**Calculated formation energy, lattice parameter c and product of resistivity and mean free path of crystals of space group I4mm**

For 13 crystals of space group I4mm, the formation energy, lattice parameter c and product of resistivity and mean free path were calculated with PBEsol, using GPAW. The results are given in the table below. The mean atomic mass column follows from the chemical formula and does not depend on the calculations.

| crystal | mean atomic mass (u) | formation energy (eV/atom) | c (Å) | resistivity × mean free path (×10⁻¹⁶ Ω m²) |
|---|---|---|---|---|
| SrRhGe3 | 82 | −0.632 | 10.09 | 18.24 |
| TaWMo | 154 | −0.147 | 9.58 | 9.39 |
| AlCoAg | 65 | −0.092 | 9.67 | 11.80 |
| LaRhGe3 | 92 | −0.822 | 10.03 | 19.74 |
| AlNiCu | 50 | −0.350 | 8.29 | 7.42 |
| SrIrGe3 | 100 | −0.581 | 10.07 | 19.72 |
| CdRhGe3 | 87 | −0.104 | 11.46 | 13.58 |
| SrNiGe3 | 73 | −0.528 | 9.93 | 15.61 |
| BaAuSi2Ge | 93 | −0.453 | 10.19 | 19.09 |
| BaIn2AuGe | 127 | −0.551 | 11.58 | 21.13 |
| NaRhGe3 | 69 | −0.232 | 10.30 | 11.19 |
| SrPdGe3 | 82 | −0.612 | 10.17 | 15.42 |
| MgRhGe3 | 69 | −0.252 | 11.32 | 13.69 |

The product of resistivity and mean free path ranges from 7.42 ×10⁻¹⁶ Ω m² for AlNiCu to 21.13 ×10⁻¹⁶ Ω m² for BaIn2AuGe. The formation energy and the product of resistivity and mean free path mostly move in opposite directions. A crystal with a higher formation energy usually has a smaller product of resistivity and mean free path. Compare CdRhGe3 and AlNiCu: the formation energy is higher for CdRhGe3 (−0.104 eV/atom as opposed to −0.350 eV/atom), yet the product of resistivity and mean free path of CdRhGe3 is larger, at 13.58 ×10⁻¹⁶ Ω m² against 7.42 ×10⁻¹⁶ Ω m². The mean product of resistivity and mean free path is 16.74 ×10⁻¹⁶ Ω m² for the 10 crystals that contain germanium, and 9.54 ×10⁻¹⁶ Ω m² for all the others.